The electron affinity, ionisation energy and band gap shown here for 8 sheets that contain phosphorus were obtained by calculation, with HSE06 as the method and VASP as the program. The crystal structures were relaxed beforehand with PBE.

```
crystal  electron affinity (eV)  ionisation energy (eV)  band gap (eV)
FePTe3                     4.65                    5.80          1.152
BP                         4.04                    5.44          1.399
GeP                        3.74                    6.08          2.341
SiP                        3.63                    6.28          2.650
GaP                        3.57                    5.81          2.234
B4P3N                      3.47                    5.65          2.185
P2SeS2                     3.31                    6.54          3.234
B4PN3                      1.93                    5.73          3.802
```

The band gap spans from 1.152 eV for FePTe3 up to 3.802 eV for B4PN3. The band gap and the electron affinity tend to run against each other. Where the band gap is larger, the electron affinity is mostly smaller. GeP does not fit this tendency: its band gap is larger than that of B4P3N (2.341 eV against 2.185 eV), yet its electron affinity is larger (3.74 eV against 3.47 eV).